## Comparing films that contain oxygen by ionisation energy, electron affinity, surface energy and minimum direct gap

The table below lists the ionisation energy, electron affinity, surface energy and minimum direct gap of 13 films that contain oxygen, all calculated with AM05 in SIESTA.

| crystal | crystal structure | film | ionisation energy (eV) | electron affinity (eV) | surface energy (J/m²) | minimum direct gap (eV) |
|---|---|---|---|---|---|---|
| RbReO4(001) | I4_1/a | 16.2 Å | 7.32 | 3.130 | 0.12 | 4.2 |
| LiTaO3(11-20) | R-3 | 7.9 Å | 6.88 | 2.764 | 1.08 | 4.2 |
| YNbO4(001) | P2/c | 5.3 Å | 6.98 | 2.947 | 0.91 | 4.0 |
| SiO2(0001) | P3_121 | 10.9 Å | 8.43 | 4.678 | 2.43 | 3.8 |
| LaLuO3(11-20) | P3m1 | 3.7 Å | 4.25 | 0.903 | 1.03 | 3.5 |
| HfO2(110) | I4_1/amd | 4.2 Å | 5.11 | 2.096 | 1.93 | 3.0 |
| AgAsO2(001) | C2 | 12.6 Å | 5.04 | 2.727 | 0.32 | 2.4 |
| TiSnO4(100) | I-4m2 | 5.8 Å | 6.32 | 4.232 | 0.65 | 2.3 |
| GeO2(0001) | P3_221 | 5.7 Å | 8.07 | 6.181 | 1.60 | 1.9 |
| Ta2O5(010) | Cmmm | 13.1 Å | 5.31 | 4.509 | 0.71 | 1.9 |
| BaO(110) | rock salt | 5.9 Å | 1.70 | 0.718 | 1.13 | 1.0 |
| In2O3(0001) | P3_121 | 7.4 Å | 6.56 | 5.869 | 1.30 | 0.7 |
| Cu2O(111) | Pn-3m | 9.8 Å | 4.90 | 4.294 | 0.95 | 0.6 |

There is a rough trend that the electron affinity is larger where the ionisation energy is higher. LiTaO3(11-20) and Cu2O(111) do not follow this. The ionisation energy of LiTaO3(11-20) is higher (6.88 eV versus 4.90 eV), but its electron affinity of 2.764 eV is smaller than the 4.294 eV of Cu2O(111). SiO2(0001) comes out with the highest ionisation energy, at 8.43 eV, while BaO(110) has the lowest ionisation energy, at 1.70 eV.